Table of net spin moment per atom and Drude plasma energy for crystals of two elements

For 8 crystals of two elements, the net spin moment per atom and Drude plasma energy listed here were obtained from calculations with PBEsol, carried out in VASP 6.6.1.

```
crystal	structure	net moment per atom (μB)	Drude plasma energy (eV)
Co3Cu	P4/mmm	1.166	6.23
FePd	WC type	1.556	6.03
NbFe	CsCl type	0.462	6.18
NiPd3	Cu3Au type	0.332	7.02
AgIr	P4/mmm	0.177	7.26
CoAu	P4/mmm	0.855	6.63
CoPt	Pmma	1.154	6.25
CoCu	P3m1	0.774	6.33
```

The Drude plasma energy ranges from 6.03 eV for FePd to 7.26 eV for AgIr. Taken as a whole, the table shows a lower Drude plasma energy for crystals whose net spin moment per atom is larger. An exception is found in CoAu and NbFe. The net spin moment per atom of CoAu is larger (0.855 μB against 0.462 μB), but its Drude plasma energy, at 6.63 eV, is higher than that of NbFe, at 6.18 eV.